For 9 crystals of three elements, I give the net spin moments per atom below. These are calculated values, obtained with r2SCAN as implemented in VASP. I used structures that had already been relaxed with PBEsol. The mean atomic mass needs no calculation. It is fixed by the formula.

```
crystal   structure  mean atomic mass (u)  net moment per atom (μB)
CeY2H9        P-3m1                  27.3                     0.086
CrNiO4         Cmcm                  29.1                     0.333
MnCr2O4      I4_1md                  31.8                     0.000
V2CuS4       spinel                  42.0                     0.429
Al2CoNi         R3m                  42.9                     0.470
GaCo3N        Pm-3m                  52.1                     0.639
Fe3CoNi2       P3m1                  57.3                     1.926
MgFeTe2       P-4m2                  83.8                     1.000
CdCoTe2         R3m                 106.6                     0.622
```

For net spin moment per atom, the range runs from 0.000 μB for MnCr2O4 up to 1.926 μB for Fe3CoNi2. The net spin moment per atom and the mean atomic mass tend to rise together in this table.

I note an exception in Fe3CoNi2 and CdCoTe2. The net spin moment per atom is 1.926 μB for Fe3CoNi2 and 0.622 μB for CdCoTe2, and the mean atomic mass is 57.3 u and 106.6 u, so the mean atomic mass of Fe3CoNi2 is lower. Averaged over the 4 crystals that contain cobalt, the net spin moment per atom is 0.914 μB, against 0.370 μB for the rest.